## Crystals that contain copper and their maximum zone-centre phonon frequency without LO shift and elastic constant C12

Each row of the table is one of 14 crystals that contain copper. The columns give the maximum zone-centre phonon frequency without LO shift and elastic constant C12 from LDA calculations. GPAW was used for all of them.

```
crystal,structure,"max. phonon at Γ, no LO shift (cm⁻¹)",C12 (GPa)
CuIr,WC type,257.2,233.0
CuIr,P4/mmm,259.5,226.1
Ga2CuIr,Heusler,193.4,199.4
TaGaCu2,Heusler,193.9,184.8
TiTaCu2,Heusler,240.7,182.7
NbAlCu2,Heusler,276.0,165.8
MgZnCu2,Heusler,305.7,108.5
Cu3PSe4,P-43m,313.9,70.9
Cu3AsSe4,P-43m,227.9,69.9
CuBTe2,I-42d,545.2,63.5
CuAgSn,I4/mmm,188.9,62.1
Li2CuBi,Heusler,340.5,54.9
NaCuS,P4/nmm,281.9,24.7
NaCuSe,P4/nmm,198.2,19.2
```

The elastic constant C12 is highest for CuIr (WC type) (233.0 GPa). It is lowest for NaCuSe (19.2 GPa). There is no clear tendency linking the maximum zone-centre phonon frequency without LO shift to the elastic constant C12 here. Consider the 3 crystals that contain iridium. Their elastic constant C12 averages 219.5 GPa. For all other crystals, the average is 91.5 GPa.